The volume per atom and density shown here for 8 crystals that contain zinc were obtained by calculation, with PBEsol as the method and ABINIT as the program. The mean atomic mass is not a calculated result. It follows directly from the formula.

| crystal | structure | volume per atom (Å³) | mean atomic mass (u) | density (g/cm³) |
|---|---|---|---|---|
| ScZnGaO4 | R3m | 11.2 | 35 | 5.17 |
| ZnGeN2 | P2_1/c | 11.9 | 42 | 5.78 |
| ZnCdO2 | Cmmm | 14.4 | 52 | 6.04 |
| TaZn3 | Cu3Au type | 14.5 | 94 | 10.82 |
| ZnAl | Cmmm | 15.9 | 46 | 4.84 |
| LaZn5 | P6/mmm | 17.4 | 78 | 7.41 |
| ZnPb2N2 | I4/mmm | 17.9 | 102 | 9.40 |
| MgSc4ZnSe8 | F-43m | 23.8 | 64 | 4.50 |

The largest volume per atom in the table belongs to MgSc4ZnSe8, at 23.8 Å³, and the smallest to ScZnGaO4, at 11.2 Å³. On the whole, crystals with a higher mean atomic mass also have a larger volume per atom, though the pattern is not without exceptions. TaZn3 does not fit this tendency: its mean atomic mass is higher than that of MgSc4ZnSe8 (94 u against 64 u), yet its volume per atom is smaller (14.5 Å³ against 23.8 Å³).